For 10 crystals of four elements, the minimum direct gaps were calculated with SCAN0 using VASP, and the results are collected in the following table. The geometries were taken from an earlier relaxation with r2SCAN. The mean atomic mass listed in the table is obtained from the formula, not from the calculations.

```
crystal             mean atomic mass (u)  minimum direct gap (eV)
AlGaIn2Sb4 (P-4m2)                101.67                     1.44
Cu2HgSnSe4 (I-4)                   95.28                     0.90
CdCu2SnSe4 (I-4)                   84.26                     1.26
Cu2ZnSnSe4 (I-4)                   78.38                     1.51
GaInAg2S4 (I-4)                    66.07                     2.71
La2CdSiO6 (R-3)                    51.43                     6.99
K2GaInS4 (I-4)                     48.87                     4.20
La2ZnSiO6 (R-3)                    46.73                     7.04
La2MgSiO6 (R-3)                    42.62                     6.75
Li2GaInS4 (I-4)                    40.83                     4.64
```

Among all entries, the largest minimum direct gap is found for La2ZnSiO6 and the smallest minimum direct gap for Cu2HgSnSe4, with values of 7.04 eV and 0.90 eV respectively. The minimum direct gap and the mean atomic mass broadly move in opposite directions. Where the minimum direct gap is larger, the mean atomic mass is usually lower. A counterexample is provided by La2CdSiO6, whose minimum direct gap of 6.99 eV is larger than the 4.64 eV of Li2GaInS4, while its mean atomic mass of 51.43 u is higher than that of Li2GaInS4, which is 40.83 u. For the 3 crystals that contain lanthanum, the minimum direct gap averages 6.93 eV. The remaining entries average 2.38 eV.